Point defects in crystals that contain silicon: calculated outward shift of the neighbours and maximum shift of a host atom

We calculated the outward shift of the neighbours and maximum shift of a host atom of 8 point defects in crystals that contain silicon with MEAM, using LAMMPS 22 Jul 2025, and the results are collected in the table.

```
crystal  crystal structure                                       defect  mean outward shift of neighbours (Å)  max. shift of a host atom (Å)
Si5C                  C2/m   Si vacancy (site 4 of 5), cell of 23 atoms                                 -0.44                          1.490
Si5C3                   Pm    C vacancy (site 2 of 3), cell of 31 atoms                                 -0.21                          1.319
Si4C                   R3m   Si vacancy (site 1 of 8), cell of 29 atoms                                 -0.28                          0.774
Si7C                  Amm2   Si vacancy (site 5 of 5), cell of 31 atoms                                 -0.36                          0.498
Si3C                 P-4m2   Si vacancy (next to 2 C), cell of 31 atoms                                  0.12                          0.424
Si2C3                I-4m2    C vacancy (site 4 of 4), cell of 49 atoms                                 -0.17                          0.168
SiC            zinc blende                  C vacancy, cell of 53 atoms                                 -0.15                          0.154
Si13C3                  Pm  Si vacancy (site 4 of 13), cell of 31 atoms                                  0.01                          0.086
```

On the whole, crystals with a larger maximum shift of a host atom have a smaller outward shift of the neighbours, though there are exceptions. The C vacancy in Si5C3 does not fit this tendency: its maximum shift of a host atom is larger than that of the Si vacancy in Si7C (1.319 Å against 0.498 Å), yet its outward shift of the neighbours is larger (-0.21 Å against -0.36 Å). The largest outward shift of the neighbours in the table belongs to the Si vacancy in Si3C, at 0.12 Å, and the smallest to the Si vacancy in Si5C, at -0.44 Å.